For this table we took 10 crystals of space group I4/mmm and ran TASK calculations in GPAW to get their minimum direct gaps. All the crystal structures had been relaxed beforehand with r2SCAN, and those were the structures the calculations used. The mean atomic mass in the table was not a calculated result. It followed directly from the formula.

| crystal | minimum direct gap (eV) | mean atomic mass (u) |
|---|---|---|
| Ti2N2O | 1.7 | 28 |
| Ca2ZnN2 | 2.0 | 35 |
| SrC2 | 3.4 | 37 |
| Sr2SiO4 | 6.5 | 38 |
| Sr2ZnN2 | 1.9 | 54 |
| BaO2 | 3.9 | 56 |
| Ca2ZnAs2 | 2.1 | 59 |
| ZrHf2O6 | 4.9 | 60 |
| Sr2PbO4 | 2.7 | 64 |
| Sr2HgN2 | 1.8 | 81 |

Looking down the minimum direct gap column, Sr2SiO4 came out on top with 6.5 eV, while Ti2N2O was at the other end with 1.7 eV. Put side by side, mean atomic mass and minimum direct gap showed no clear relation for these crystals.